## Results for crystals that contain hafnium: formation energy and mean nearest-neighbour distance

We calculated the formation energy and mean nearest-neighbour distance of 11 crystals that contain hafnium with rev-vdW-DF2, using Quantum ESPRESSO, and collected the results in this table. Unlike the other columns, the mean atomic mass is simply worked out from each formula.

```
crystal,mean atomic mass (u),formation energy (eV/atom),mean nearest-neighbour distance (Å)
HfSi4Ge4C (R3m),59.34,0.28,2.265
HfMo3S8 (P-6m2),60.24,-1.10,2.446
HfWMo2S8 (P-6m2),67.56,-1.08,2.446
HfPtSe2S2 (Cm),99.27,-0.92,2.474
HfBr4 (P2/c),99.62,-1.67,2.538
HfS2 (P6_3/mmc),80.87,-1.51,2.569
HfPtSe4 (C2/m),114.91,-0.80,2.584
Hf2TeSeS2 (Cm),104.61,-1.39,2.619
Hf3Se5S (P31m),106.93,-1.43,2.619
Hf3WTe6Se2 (P3m1),136.90,-0.58,2.793
Hf2PtSn2Te10 (P3m1),137.70,-0.42,2.889
```

At 2.889 Å, the mean nearest-neighbour distance of Hf2PtSn2Te10 is the largest mean nearest-neighbour distance here. The smallest mean nearest-neighbour distance is that of HfSi4Ge4C, at 2.265 Å. In most cases, the crystals with a higher mean atomic mass also show a larger mean nearest-neighbour distance. HfPtSe4 and Hf2TeSeS2 go against the trend. With 114.91 u against 104.61 u, HfPtSe4 has the higher mean atomic mass, yet its mean nearest-neighbour distance of 2.584 Å is smaller than the 2.619 Å of Hf2TeSeS2.